### Calculated minimum direct gap and formation energy of crystals of space group P4/mmm

The minimum direct gap and formation energy of the 8 crystals of space group P4/mmm in the following table are calculated values, obtained with HSE06 as implemented in VASP. The mean atomic mass listed in the table is not a result of the calculations but follows directly from the chemical formula.

```
crystal	minimum direct gap (eV)	mean atomic mass (u)	formation energy (eV/atom)
Ba2ZrHfO6	5.095	64.04	-3.517
LuAl2BiO6	4.584	53.39	-2.663
SrCaSn2O6	3.436	46.11	-2.228
SrSc2HfO6	3.057	45.20	-2.979
SrCdO2	1.837	58.01	-1.884
Ba3ZnP2O	1.264	79.33	-1.341
SrCa2AsN	1.047	51.34	-1.070
Pb2SeS	0.730	131.36	-0.570
```

The minimum direct gap is largest for Ba2ZrHfO6, at 5.095 eV, and smallest for Pb2SeS, at 0.730 eV. In general, a larger minimum direct gap goes along with a lower formation energy in this set. LuAl2BiO6 and SrSc2HfO6 go against this: LuAl2BiO6 has the larger minimum direct gap of the two (4.584 eV against 3.057 eV), yet its formation energy is higher (-2.663 eV/atom against -2.979 eV/atom). These results say nothing about whether each of the crystals can be made, and several exist only on paper.